**Table of density and mean nearest-neighbour distance for crystals of space group P2/m**

Listed in this table are 14 crystals of space group P2/m, together with their density and mean nearest-neighbour distance. All values were calculated with rVV10 using the unnamed code.

| crystal | density (g/cm³) | mean nearest-neighbour distance (Å) |
|---|---|---|
| NbSnS4 | 4.171 | 2.5251 |
| VSnS4 | 3.951 | 2.4456 |
| TiPdTe4 | 6.628 | 2.7757 |
| TiMoSe4 | 5.865 | 2.5777 |
| HfSnTe2Se2 | 6.420 | 2.8261 |
| IrOsSe4 | 9.109 | 2.5330 |
| Ge2TeSe | 5.250 | 2.6593 |
| NbPtSe4 | 7.178 | 2.5995 |
| IrRuSe4 | 8.080 | 2.5318 |
| Al2Si2TeS | 2.996 | 2.4138 |
| HfPtTe2Se2 | 7.952 | 2.6874 |
| HfPtSe2S2 | 7.201 | 2.5284 |
| TiCoTe4 | 6.515 | 2.6610 |
| GeSnI2Br2 | 4.725 | 2.9756 |

At the upper end of the range in density stands IrOsSe4, with 9.109 g/cm³. At the lower end stands Al2Si2TeS, with 2.996 g/cm³. The values of the mean nearest-neighbour distance and those of the density vary independently of one another, as far as this table shows. NbSnS4 and HfPtSe2S2 have nearly the same mean nearest-neighbour distance (2.5251 Å and 2.5284 Å) but clearly different values of density (4.171 g/cm³ and 7.201 g/cm³).